### The density and volume per atom of crystals of two elements

The following data cover 9 crystals of two elements. Their density and volume per atom were calculated with SevenNet-l3i5, using SevenNet 0.13.0. Mean atomic masses are taken from the formulae and do not come from the calculations.

| crystal | structure | density (g/cm³) | mean atomic mass (u) | volume per atom (Å³) |
|---|---|---|---|---|
| CeB6 | Pm-3m | 4.88 | 29 | 9.954 |
| ZrP2 | Pnma | 5.02 | 51 | 16.898 |
| BAs | zinc blende | 5.08 | 43 | 13.998 |
| Cu2O | Pn-3m | 6.06 | 48 | 13.066 |
| Cu2O | antifluorite | 6.77 | 48 | 11.691 |
| InSn | C2/m | 7.03 | 117 | 27.596 |
| AgPb | CsCl type | 10.45 | 158 | 25.039 |
| Cu2Pt | CdI2 type | 13.28 | 107 | 13.425 |
| IrRu6 | P-3m1 | 13.52 | 114 | 14.014 |

The values of density span the interval between CeB6, with 4.88 g/cm³, and IrRu6, with 13.52 g/cm³. On the whole, a higher mean atomic mass goes with a higher density.

Compare InSn with Cu2Pt: the mean atomic mass is 117 u for InSn and 107 u for Cu2Pt, so higher for InSn, whereas the density of InSn, 7.03 g/cm³, is lower than that of Cu2Pt, 13.28 g/cm³. InSn is less dense than Cu2Pt even though its atoms weigh more on average. Each atom occupies more space (27.596 Å³ compared with 13.425 Å³), and as density is the mean atomic mass over the volume per atom, this is what decides it.